For 12 crystals of space group Pm that contain nitrogen, the lattice parameter b and longitudinal speed of sound below were calculated with PBE in the unnamed code.

```
crystal     b (Å)  longitudinal speed of sound (km/s)
Hf5GeN8     3.504                               4.698
Si4GePbN8   3.047                               7.125
Si3Ge2SnN8  3.068                               7.710
Si5GeN8     2.956                              10.271
AlGa2As2N   3.751                               5.382
Si4GeSnN8   3.038                               8.570
GeSn5N8     3.409                               4.785
AlGaIn2N4   3.350                               6.511
AlIn3N4     3.448                               6.026
HfSi4GeN8   3.031                               7.632
V3Bi3N8     3.385                               3.422
Ga3AlN4     3.195                               7.800
```

Where the lattice parameter b is larger, the longitudinal speed of sound tends to be lower. Compare AlGa2As2N and V3Bi3N8: AlGa2As2N has the larger lattice parameter b (3.751 Å, 3.385 Å), but the higher longitudinal speed of sound (5.382 km/s, 3.422 km/s). Another exception follows from Ga3AlN4 and Si4GePbN8. Although Ga3AlN4 has a larger lattice parameter b (3.195 Å, against 3.047 Å for Si4GePbN8), its longitudinal speed of sound is higher: 7.800 km/s against 7.125 km/s. Si5GeN8 has the highest longitudinal speed of sound in the table, 10.271 km/s. V3Bi3N8 has the lowest longitudinal speed of sound, 3.422 km/s. Those that contain silicon, 5 in all, average 8.262 km/s in longitudinal speed of sound. The remaining crystals average 5.518 km/s.